Computed band gap and refractive index of selected crystals that contain oxygen

This table gives the band gap and refractive index of 10 crystals that contain oxygen, as obtained from r2SCAN+D3(BJ) calculations carried out in the unnamed code. The crystal structures used here had been relaxed beforehand with r2SCAN. The mean atomic mass in the table is not a result of the calculations. It follows directly from the chemical formula.

```json
[
  {"crystal": "Ba3SrO8", "structure": "Immm", "mean atomic mass (u)": 52, "band gap (eV)": 2.9, "long-wavelength refractive index": 1.82},
  {"crystal": "TaNbBi2O8", "structure": "P2", "mean atomic mass (u)": 68, "band gap (eV)": 2.7, "long-wavelength refractive index": 2.45},
  {"crystal": "MgSc2GeO6", "structure": "P2_1/c", "mean atomic mass (u)": 28, "band gap (eV)": 5.0, "long-wavelength refractive index": 2.06},
  {"crystal": "ZrHf3O8", "structure": "P1", "mean atomic mass (u)": 63, "band gap (eV)": 4.4, "long-wavelength refractive index": 2.15},
  {"crystal": "Si3GeN4O2", "structure": "P1", "mean atomic mass (u)": 24, "band gap (eV)": 4.9, "long-wavelength refractive index": 1.83},
  {"crystal": "Zr3HfO8", "structure": "P1", "mean atomic mass (u)": 48, "band gap (eV)": 4.2, "long-wavelength refractive index": 2.19},
  {"crystal": "HfO2", "structure": "P2_1/c", "mean atomic mass (u)": 70, "band gap (eV)": 4.6, "long-wavelength refractive index": 2.13},
  {"crystal": "Sc2NbSbO8", "structure": "Cm", "mean atomic mass (u)": 36, "band gap (eV)": 3.8, "long-wavelength refractive index": 2.00},
  {"crystal": "NbAl2SbO8", "structure": "Cm", "mean atomic mass (u)": 33, "band gap (eV)": 3.8, "long-wavelength refractive index": 1.91},
  {"crystal": "Si2N2O", "structure": "Cmc2_1", "mean atomic mass (u)": 20, "band gap (eV)": 5.6, "long-wavelength refractive index": 1.79}
]
```

At the two ends of the range in refractive index are TaNbBi2O8, with 2.45, and Si2N2O, with 1.79. Looking down the table, one sees that the refractive index mostly follows the mean atomic mass: crystals with a higher mean atomic mass usually have a higher refractive index. The trend does not hold for Ba3SrO8 and MgSc2GeO6. Although Ba3SrO8 has the higher mean atomic mass of the two (52 u against 28 u), its refractive index is lower than that of MgSc2GeO6 (1.82 against 2.06). The 3 crystals that contain hafnium have a mean refractive index of 2.16, compared with 1.98 for the remaining crystals.